Calculations with vdW-DF-C09 in SIESTA provided the densities for the 11 crystals that contain selenium in the following table. Mean atomic masses were obtained from the formulas, not from the calculations.

```
crystal,density (g/cm³),mean atomic mass (u)
PbSe (rock salt),8.2,143
TlBiSe2 (R-3m),8.1,143
Ga4Tl4Se7S (Pm),6.4,105
WMoSe4 (P-6m2),8.2,99
HfPtSe2S2 (C2/m),7.8,99
CuSe (Cmcm),6.1,71
Ge5Se6S4 (P-3m1),5.1,64
TiSn2Se2S4 (C2/m),4.7,63
Al2CuAsSe2 (I-4m2),4.3,58
MgZnSeS (P3m1),3.7,50
BeSe (zinc blende),4.2,44
```

In general, a higher mean atomic mass goes with a higher density in this table, though not in every case. One case against the tendency: TlBiSe2, with a higher mean atomic mass than WMoSe4 (143 u against 99 u), has a density of 8.1 g/cm³, which is lower than the 8.2 g/cm³ of WMoSe4.